Using SevenNet 0.13.0 with SevenNet-0, volume per atom and shear modulus were calculated for 14 crystals of two elements. The table gives the results.

| crystal | volume per atom (Å³) | shear modulus (GPa) |
|---|---|---|
| Ni4N (R-3m) | 9.862 | 54.46 |
| Cr3Fe4 (C2/m) | 11.299 | 42.53 |
| Co13Rh3 (Cmm2) | 11.393 | 59.87 |
| TaC (NiAs type) | 11.761 | 127.40 |
| CoCu3 (Cu3Au type) | 11.764 | 44.89 |
| MgO (wurtzite) | 12.243 | 43.49 |
| IrRu6 (P-3m1) | 14.081 | 27.95 |
| V2Mo (P6_3/mmc) | 14.191 | 25.86 |
| Nb2C (CdI2 type) | 14.325 | 60.22 |
| TiZn3 (Cu3Au type) | 15.146 | 23.50 |
| CoGe2 (fluorite) | 15.224 | 13.93 |
| HfGe (rock salt) | 20.016 | 32.85 |
| Ge9Pb (R3m) | 25.786 | 9.31 |
| BaZn (CsCl type) | 34.937 | 8.31 |

The volume per atom ranges from 9.862 Å³ for Ni4N to 34.937 Å³ for BaZn. A higher shear modulus tends to come with a smaller volume per atom in this set. Not every pair fits. Nb2C has 60.22 GPa for the shear modulus and Cr3Fe4 has 42.53 GPa, but the volume per atom of Nb2C (14.325 Å³) is larger than that of Cr3Fe4 (11.299 Å³).